Calculated substitution energy and maximum atomic spin moment of point defects in crystals that contain oxygen

The 6 point defects in crystals that contain oxygen in the table below were calculated with PBE+D3(BJ) in the unnamed code, and for each we give the substitution energy and maximum atomic spin moment.

\begin{tabular}{lrrrr}
\hline
crystal & crystal structure & defect & substitution energy (eV) & max. spin moment of an atom (μB) \\
\hline
MgZnH4O4 & C2/m & Cu-doped, cell of 40 atoms & 5.45 & 0.643 \\
CdSn2O3 & C2/m & N-doped, cell of 36 atoms & 3.58 & 0.115 \\
MgSnO2 & Pm & In-doped, cell of 24 atoms & 3.54 & 0.080 \\
SnO & P4/nmm & Cu-doped, −0.75\% biaxial strain in the (001) plane, cell of 32 atoms & 2.24 & 0.472 \\
VWO4 & P-6m2 & F-doped, cell of 24 atoms & 1.48 & 0.327 \\
AsPO4 & Pnma & Si-doped, cell of 48 atoms & 0.92 & 0.461 \\
\hline
\end{tabular}

- Comparing the substitution energy with the maximum atomic spin moment, no clear trend emerges across these crystals.
- The maximum atomic spin moment is largest for Cu-doped MgZnH4O4 (0.643 μB) and smallest for In-doped MgSnO2 (0.080 μB).
- Splitting the table, we find a mean maximum atomic spin moment of 0.222 μB for the 3 crystals that contain tin and of 0.477 μB for all others.